Crystals that contain titanium: density of states near the Fermi level and volume per atom

Set: 8 crystals that contain titanium. Quantities: density of states near the Fermi level and volume per atom. Source: PBEsol calculations in SIESTA. The mean atomic mass was not computed in these runs. It is set by the composition.

```
crystal             mean atomic mass (u)  DOS within 0.2 eV of the Fermi level (states/eV per atom)  volume per atom (Å³)
BaTi2SnS6 (P4/mmm)                  54.4                                                        0.3                  21.2
Ti3Nb2N5 (I4/mmm)                   39.9                                                        0.4                   9.9
TiAu2 (I4/mmm)                     147.3                                                        0.6                  16.4
TiNbSiGe (Pmm2)                     60.4                                                        0.6                  15.5
Ti2In3Au3 (Amm2)                   128.9                                                        0.7                  18.4
Ti2AlCu (P4/mmm)                    46.6                                                        1.0                  14.7
Ti3Co4 (I4/mmm)                     54.2                                                        1.2                  12.6
TiTa (P4/nmm)                      114.4                                                        1.8                  17.2
```

Of all entries, BaTi2SnS6 shows the largest volume per atom, 21.2 Å³. At the other end is Ti3Nb2N5, with 9.9 Å³. A higher mean atomic mass usually goes with a larger volume per atom in this table. TiAu2 goes against this. Its mean atomic mass is higher than that of BaTi2SnS6 (147.3 u against 54.4 u). Yet its volume per atom is smaller (16.4 Å³ against 21.2 Å³). BaTi2SnS6 and Ti3Co4 nearly match in mean atomic mass (54.4 u, 54.2 u). In volume per atom they are well apart (21.2 Å³, 12.6 Å³).